# The outward shift of the neighbours and maximum shift of a host atom of ruthenium vacancies in crystals that contain ruthenium

Using UPET 0.3.1 with PET-MAD-S 1.6, the outward shift of the neighbours and maximum shift of a host atom were calculated for 7 ruthenium vacancies in crystals that contain ruthenium, and the results are gathered in the table.

```json
[
  {"crystal": "Al7AgPt5Ru2", "crystal structure": "R3m", "defect": "Ru vacancy (site 1 of 2), cell of 44 atoms", "mean outward shift of neighbours (Å)": 0.009, "max. shift of a host atom (Å)": 0.366},
  {"crystal": "TaNbRu6", "crystal structure": "P4/mmm", "defect": "Ru vacancy (next to 4 Nb and 8 Ru), cell of 31 atoms", "mean outward shift of neighbours (Å)": -0.015, "max. shift of a host atom (Å)": 0.030},
  {"crystal": "Al2RhRu", "crystal structure": "Pm", "defect": "Ru vacancy (site 1 of 3), cell of 23 atoms", "mean outward shift of neighbours (Å)": -0.020, "max. shift of a host atom (Å)": 0.027},
  {"crystal": "TiTaNb3Ru5", "crystal structure": "Pm", "defect": "Ru vacancy (site 4 of 5), cell of 29 atoms", "mean outward shift of neighbours (Å)": -0.027, "max. shift of a host atom (Å)": 0.118},
  {"crystal": "V2RuMo", "crystal structure": "Heusler", "defect": "Ru vacancy, cell of 31 atoms", "mean outward shift of neighbours (Å)": -0.028, "max. shift of a host atom (Å)": 0.028},
  {"crystal": "TiRu", "crystal structure": "CsCl type", "defect": "Ru vacancy, cell of 31 atoms", "mean outward shift of neighbours (Å)": -0.054, "max. shift of a host atom (Å)": 0.054},
  {"crystal": "Ga3Ru", "crystal structure": "P4_2/mnm", "defect": "Ru vacancy, cell of 31 atoms", "mean outward shift of neighbours (Å)": -0.132, "max. shift of a host atom (Å)": 0.249}
]
```

We find no consistent pattern linking the outward shift of the neighbours to the maximum shift of a host atom in this table. Among these crystals, the Ru vacancy in Al7AgPt5Ru2 has the largest outward shift of the neighbours at 0.009 Å, while the Ru vacancy in Ga3Ru has the smallest at -0.132 Å.